# Table of lattice parameter a, density and formation energy for crystals of space group Pmc2_1 that contain phosphorus

This table covers 10 crystals of space group Pmc2_1 that contain phosphorus. Their lattice parameter a, density and formation energy were calculated with PET-OMat-S using UPET 0.3.1. The column of mean atomic masses is taken from the formulas and not from the calculations.

| crystal | a (Å) | density (g/cm³) | mean atomic mass (u) | formation energy (eV/atom) |
|---|---|---|---|---|
| AuPTeI | 4.0840 | 7.08 | 120.61 | -0.02 |
| ScMnNi2P2 | 3.6294 | 5.98 | 46.54 | -0.84 |
| CuAgP2Se2 | 3.7924 | 5.02 | 65.22 | -0.08 |
| Ga2PN | 3.5543 | 4.82 | 46.11 | -0.31 |
| GaInP2 | 4.0337 | 4.35 | 61.62 | -0.31 |
| AlGaPN | 3.5050 | 3.82 | 35.42 | -0.57 |
| AlInP2 | 4.0351 | 3.61 | 50.94 | -0.42 |
| B2PN | 2.8880 | 3.18 | 16.65 | -0.40 |
| GaAlP2 | 3.8894 | 3.15 | 39.66 | -0.52 |
| Al2PN | 3.4977 | 2.74 | 24.74 | -0.86 |

A higher mean atomic mass goes, on the whole, with a larger lattice parameter a. Compared with GaAlP2, ScMnNi2P2 has a higher mean atomic mass, 46.54 u against 39.66 u. Even so, its lattice parameter a of 3.6294 Å is smaller than that of GaAlP2, 3.8894 Å. Averaged over the 4 crystals that contain nitrogen, the lattice parameter a is 3.3613 Å, against 3.9107 Å for the rest.